# Calculated band gap and mean nearest-neighbour distance of crystals that contain lutetium

The table below lists the band gap and mean nearest-neighbour distance of 13 crystals that contain lutetium, as calculated with r2SCAN in the unnamed code.

| crystal | band gap (eV) | mean nearest-neighbour distance (Å) |
|---|---|---|
| LuScAl2O6 (P-3m1) | 4.640 | 1.9185 |
| LuRu3C (Pm-3m) | 0.000 | 2.2230 |
| Lu2Ru3Si5 (Ibam) | 0.000 | 2.4882 |
| LuGa5Co (P4/mmm) | 0.000 | 2.5714 |
| LaLuAl2O6 (R32) | 5.426 | 1.9801 |
| LuNiSb (half-Heusler) | 0.309 | 2.6953 |
| Lu2Sc6CN (Fm-3m) | 0.000 | 2.4983 |
| La3Lu (Imm2) | 0.000 | 3.5862 |
| LuAlBi2O6 (P4/mmm) | 0.000 | 2.0888 |
| LaLuZr2O7 (Imma) | 3.625 | 2.1370 |
| Lu2TaN3O (Immm) | 0.554 | 2.0347 |
| Lu2O3 (R-3c) | 4.603 | 2.1807 |
| LuCuSeS (I4_1md) | 1.259 | 2.4735 |

For the 6 entries that contain oxygen, the mean band gap amounts to 3.141 eV, as against 0.224 eV for the remainder. Crystals with a larger band gap tend to have a smaller mean nearest-neighbour distance, although the relation is not strict. One departure from the trend concerns LuCuSeS and LuAlBi2O6. With a band gap of 1.259 eV, LuCuSeS lies above LuAlBi2O6 at 0.000 eV, but its mean nearest-neighbour distance, 2.4735 Å, is larger than that of LuAlBi2O6, 2.0888 Å.